**Sheets that contain platinum: energy above the bulk and band gap**

We calculated the energy above the bulk and band gap of 6 sheets that contain platinum with r2SCAN+rVV10, using VASP, and collected the results in the table below.

| crystal | form | energy above the bulk (J/m²) | band gap (eV) |
|---|---|---|---|
| PtSn2Se3S3 | single layer | 0.287 | 1.2 |
| PtSnSe2S2 | 3 layers | 0.308 | 1.2 |
| Pt2SnS6 | single layer | 0.264 | 2.2 |
| PtSnSe4 | 3 layers | 0.299 | 0.7 |
| PtTe | single layer | 0.656 | 0.0 |
| Pt2Se3S | 2 layers | 0.378 | 0.7 |

Where the band gap is larger, the energy above the bulk is usually lower. PtSnSe2S2 and PtSnSe4 go against this. PtSnSe2S2 has the larger band gap (1.2 eV against 0.7 eV), yet its energy above the bulk is higher (0.308 J/m² against 0.299 J/m²). Of all entries, PtTe has the highest energy above the bulk (0.656 J/m²) and Pt2SnS6 the lowest energy above the bulk (0.264 J/m²).